### Computed mean nearest-neighbour distance and work function for sheets that contain tungsten

The mean nearest-neighbour distance and work function of 11 sheets that contain tungsten were computed with LDA. VASP 6.6.1 was used for all runs, and the table shows the results.

| crystal | mean nearest-neighbour distance (Å) | work function (eV) |
|---|---|---|
| TaWTe4 | 2.75 | 4.979 |
| NbWTe4 | 2.72 | 5.188 |
| TaWSe4 | 2.55 | 5.655 |
| WSnSe4 | 2.54 | 5.298 |
| WSe2 | 2.51 | 5.144 |
| TiWSe4 | 2.51 | 5.717 |
| NbWTe2S2 | 2.51 | 5.167 |
| TaWS4 | 2.40 | 6.079 |
| NbWS4 | 2.40 | 6.115 |
| NbW2S6 | 2.39 | 5.993 |
| WS2 | 2.39 | 5.799 |

As a tendency, the mean nearest-neighbour distance is smaller in crystals whose work function is larger. Compare TaWSe4 with WSe2. The work function is 5.655 eV for TaWSe4 and 5.144 eV for WSe2. The mean nearest-neighbour distance is 2.55 Å for TaWSe4 and 2.51 Å for WSe2, so it is larger for the crystal with the larger work function. The mean work function is 5.111 eV for the 3 crystals that contain tellurium, and 5.725 eV for the others. The work function is largest for NbWS4 (6.115 eV) and smallest for TaWTe4 (4.979 eV).